We calculated the density, mean nearest-neighbour distance and formation energy of 12 crystals of space group I-42m that contain oxygen. The method was SevenNet-0, and the program was SevenNet 0.13.0. Unlike the other columns, the mean atomic mass is not computed. It is fixed by the composition.

```
crystal     density (g/cm³)  mean nearest-neighbour distance (Å)  mean atomic mass (u)  formation energy (eV/atom)
KScZr2O6              4.544                                 2.18                 36.25                      -3.027
LaLuTi2O6             7.071                                 2.09                 50.56                      -3.199
Hf2InAgO6             8.654                                 2.15                 67.57                      -2.381
NaLaZr2O6             5.230                                 2.20                 44.03                      -3.139
BaSrZr2O6             5.618                                 2.25                 50.34                      -3.259
KNb2BiO6              6.561                                 2.17                 52.99                      -2.087
BaSn2PbO6             7.838                                 2.22                 67.79                      -1.827
KAg2AsO4              5.028                                 2.05                 49.22                      -1.049
Ba6HfTiO10            5.908                                 2.27                 67.24                      -2.929
Al2SnPbO6             7.250                                 2.01                 47.59                      -2.010
K3NbO8                2.877                                 1.86                 28.18                      -1.408
BaHfTi2O6             6.967                                 2.11                 50.75                      -2.944
```

The density of Hf2InAgO6 is the highest in this set, at 8.654 g/cm³. At the other end, K3NbO8 has a density of 2.877 g/cm³. There is a tendency for mean atomic mass and density to move in the same direction. Crystals with a higher mean atomic mass mostly show a higher density. Ba6HfTiO10 and Al2SnPbO6 run against this trend. Ba6HfTiO10 has the higher mean atomic mass (67.24 u against 47.59 u). Yet its density is lower, at 5.908 g/cm³ against 7.250 g/cm³. The heavier atoms of Ba6HfTiO10 do not make it the denser crystal. Each atom takes up more room, with 18.90 Å³ against 10.90 Å³ for Al2SnPbO6. This difference in volume fully accounts for the lower density of Ba6HfTiO10.